## Crystals that contain oxygen: band gaps

Calculations with RPBE in SIESTA provide the band gaps of 13 crystals that contain oxygen, which are given in the table below. All structures were first relaxed with PBE, and the calculations were then performed on them. The column with the mean atomic mass requires no calculation, since it is determined by the formula alone. The band gaps obtained with RPBE should be read with the understanding that they are usually smaller than measured ones.

```
crystal             band gap (eV)  mean atomic mass (u)
Sc3GaO6 (R3)                 4.25                 30.06
LuYAl2O6 (P-3m1)             3.55                 41.38
Ba2ZrO4 (I4/mmm)             3.08                 61.41
Sr2ZrSnO6 (P4/mcc)           3.03                 48.12
CdTiO3 (R-3)                 3.03                 41.65
Li2TiWO6 (R3)                2.90                 34.16
ScNbSi2O8 (I-4m2)            2.79                 26.84
SnSiO4 (P-42_1m)             1.60                 35.13
Ag2CO3 (P2_1/m)              0.61                 45.96
HfVO4 (Pc)                   0.00                 48.90
FeNiC2O6 (R-3)               0.00                 23.46
YGaPdO4 (I4mm)               0.00                 47.01
Fe3O2F4 (Pmn2_1)             0.00                 30.61
```

Sc3GaO6 (mean atomic mass 30.06 u, band gap 4.25 eV) and Fe3O2F4 (mean atomic mass 30.61 u, band gap 0.00 eV) agree closely in the first property and differ clearly in the second. No clear connection between the mean atomic mass and the band gap can be seen among these crystals.